I ran 13 crystals of space group P-4m2 through tblite at the GFN1-xTB level. The table gives their mean nearest-neighbour distance and minimum optical phonon frequency. The mean atomic mass column comes straight from the formula, not from the calculations.

| crystal | mean nearest-neighbour distance (Å) | min. optical phonon at Γ (cm⁻¹) | mean atomic mass (u) |
|---|---|---|---|
| B2AsN | 1.7891 | 310.7 | 27.6 |
| B2AsP | 2.0038 | 218.7 | 31.9 |
| Al6AsP5 | 2.3997 | 65.7 | 32.6 |
| Si2GeC | 2.1253 | 155.3 | 35.2 |
| Al3AsP2 | 2.3945 | 60.6 | 36.3 |
| Al2GaInP4 | 2.4204 | 59.9 | 45.3 |
| Ga2AsP | 2.4592 | 75.9 | 61.3 |
| Be4Te3Se | 2.3534 | 94.3 | 62.2 |
| Ga3AlAs4 | 2.4685 | 54.5 | 67.0 |
| AlGa7As8 | 2.4860 | 35.8 | 69.7 |
| AlGa2InAs4 | 2.4695 | 31.5 | 72.6 |
| In6AsP5 | 2.5880 | 31.5 | 76.6 |
| In4AsP3 | 2.5888 | 34.1 | 78.4 |

There is a rough inverse trend. A higher minimum optical phonon frequency mostly comes with a smaller mean nearest-neighbour distance. Compare Ga2AsP with Al3AsP2. Ga2AsP has a higher minimum optical phonon frequency (75.9 cm⁻¹ against 60.6 cm⁻¹). Its mean nearest-neighbour distance, though, is larger: 2.4592 Å against 2.3945 Å. I split the table. The 6 crystals that contain aluminium average 51.3 cm⁻¹ in minimum optical phonon frequency. The remaining ones average 131.5 cm⁻¹.